Calculations with PBE+D3(BJ), carried out in VASP, gave the formation energy and minimum optical phonon frequency of 7 crystals of space group P4mm shown in the table.

| crystal | formation energy (eV/atom) | min. optical phonon at Γ (cm⁻¹) |
|---|---|---|
| Au2ICl | 0.0138 | −96.0 |
| In2IBrO2 | −1.1278 | −70.3 |
| SrZrI2O2 | −2.5590 | −33.3 |
| ZnSn3O4 | −1.2647 | 32.5 |
| CaSnO2 | −2.0592 | 162.3 |
| Li2Be2SeC | −0.3576 | 167.4 |
| Li2Be2CS | −0.5119 | 199.4 |

The formation energy was highest for Au2ICl (0.0138 eV/atom) and lowest for SrZrI2O2 (−2.5590 eV/atom). A comparison of the formation energy with the minimum optical phonon frequency revealed no systematic connection for these crystals. The mean formation energy was −1.7527 eV/atom among the 4 crystals that contain oxygen and −0.2852 eV/atom among those that did not. Negative values in the table denote imaginary phonon frequencies, which indicated that the structure was not stable in this form.